Each row of the table is one of 15 crystals of space group Fm-3m that contain fluorine. The columns give lattice parameter a and maximum atomic spin moment, calculated with PBE+U and the program VASP.

| crystal | a (Å) | max. spin moment of an atom (μB) |
|---|---|---|
| RbGd3F10 | 11.94 | 6.84 |
| K2LiFeF6 | 8.14 | 4.41 |
| Tl3FeF6 | 9.21 | 4.40 |
| K2MnAgF6 | 8.65 | 4.25 |
| CrTl2AgF6 | 8.79 | 2.93 |
| CsK2CrF6 | 9.42 | 2.92 |
| NaCrIn2F6 | 8.59 | 2.91 |
| Rb2LiCrF6 | 8.34 | 2.91 |
| Na2LiCrF6 | 7.84 | 2.90 |
| K2LiCrF6 | 8.12 | 2.90 |
| K2CoNiF6 | 8.18 | 2.77 |
| Cs2KNiF6 | 9.11 | 2.33 |
| Cs2InNiF6 | 8.89 | 1.79 |
| Cs2TlNiF6 | 9.01 | 1.78 |
| Rb2NiAgF6 | 8.56 | 1.74 |

Plotting the maximum atomic spin moment against the lattice parameter a would give a scattered picture. In this table the two show no clear connection. The largest maximum atomic spin moment in the table belongs to RbGd3F10, at 6.84 μB. The smallest belongs to Rb2NiAgF6, at 1.74 μB.